### Computed electron affinity and ionisation energy for a set of sheets that contain titanium

Below are 15 sheets that contain titanium. For each one, VASP calculations at the PBEsol level give the electron affinity and ionisation energy shown.

```
crystal,electron affinity (eV),ionisation energy (eV)
TiCrBr5Cl,4.92,4.970
TiCrBr6,4.91,4.971
TiCrBr2Cl4,5.01,5.061
TiCrCl6,5.07,5.165
Hf3TiSe8,5.26,5.283
TiPtSe2S2,5.13,5.284
Hf3TiSe7S,5.29,5.358
TiRuCl6,5.01,5.894
ZrHf2Ti2S10,5.55,6.069
Zr2TiS6,5.59,6.133
TiSeS,5.81,6.148
Zr3TiS8,5.58,6.198
ZrHf4TiS12,5.48,6.201
ZrHfTiSnS8,5.65,6.305
TiCdBr6,5.54,6.984
```

The electron affinity ranges from 4.91 eV for TiCrBr6 up to 5.81 eV for TiSeS. As the electron affinity rises, the ionisation energy tends to rise too.

Compare TiSeS and TiCdBr6: the electron affinity is 5.81 eV for TiSeS and 5.54 eV for TiCdBr6, while the ionisation energy is 6.148 eV and 6.984 eV. So TiSeS has the larger electron affinity but a lower ionisation energy. The mean electron affinity is 4.98 eV for the 4 crystals that contain chromium and 5.44 eV for the rest.